## How crystals of space group P3m1 compare in band gap, density and mean nearest-neighbour distance

For 10 crystals of space group P3m1, we calculated the band gap, density and mean nearest-neighbour distance. The calculations used LDA and were carried out in GPAW. With LDA, calculated band gaps are usually smaller than those found in measurements.

| crystal | band gap (eV) | density (g/cm³) | mean nearest-neighbour distance (Å) |
|---|---|---|---|
| Si3GeC4 | 1.928 | 4.02 | 1.8859 |
| Al2GaInN4 | 1.240 | 5.22 | 1.9240 |
| NbW2C2N | 0.000 | 13.52 | 2.1640 |
| Ga3AsP2 | 1.189 | 4.61 | 2.3656 |
| Al3CoAu | 0.000 | 7.60 | 2.4440 |
| MgCd2S3 | 1.452 | 4.14 | 2.4539 |
| ScCoTeSe | 0.000 | 7.23 | 2.5166 |
| ZnBeCdTe3 | 1.223 | 5.88 | 2.5292 |
| Al3Ga5Te8 | 0.215 | 5.19 | 2.5474 |
| CdSnTeSe | 0.000 | 5.79 | 2.7402 |

There is a clear tendency here. The density is usually lower when the band gap is larger. Al2GaInN4 and Ga3AsP2 break the pattern. The band gap of Al2GaInN4, 1.240 eV, is larger than the 1.189 eV of Ga3AsP2. Even so, its density is higher: 5.22 g/cm³ against 4.61 g/cm³.